What follows is a table of 12 crystals of three elements together with their minimum optical phonon frequency and transverse speed of sound, each value calculated with MACE-MPA-0 in MACE.

| crystal | structure | min. optical phonon at Γ (cm⁻¹) | transverse speed of sound (km/s) |
|---|---|---|---|
| NaCu3O2 | R-3m | 36.5 | 1.16 |
| AuSnAs | C2 | 47.0 | 1.27 |
| HfV3Se8 | P1 | 53.1 | 1.90 |
| GaInS3 | R-3 | 60.4 | 2.18 |
| NiCu2Ir | Pmm2 | 95.1 | 2.28 |
| Fe3Co4Pt5 | Pmmm | 71.2 | 2.63 |
| Zn5SeS4 | Cm | 68.1 | 2.67 |
| BaZrAl8 | C2/m | 47.3 | 2.76 |
| TaNbC2 | P3m1 | 66.3 | 3.73 |
| NbWSi4 | P4/mmm | 130.5 | 4.53 |
| ZnSiO3 | Pnma | 125.2 | 4.84 |
| WMoSi4 | P4/nmm | 88.4 | 4.86 |

Looking at the minimum optical phonon frequency column, NbWSi4 stands at the top with 130.5 cm⁻¹, whereas NaCu3O2, at 36.5 cm⁻¹, has the lowest minimum optical phonon frequency of the table. For most pairs of crystals in the table, the one whose transverse speed of sound is higher also has the higher minimum optical phonon frequency. One exception is TaNbC2 compared with NiCu2Ir. Although the transverse speed of sound of TaNbC2 is higher, at 3.73 km/s against 2.28 km/s, its minimum optical phonon frequency of 66.3 cm⁻¹ is lower than the 95.1 cm⁻¹ of NiCu2Ir. If the crystals that contain silicon are taken separately, their 3 values of minimum optical phonon frequency average 114.7 cm⁻¹, whereas the others average 60.6 cm⁻¹.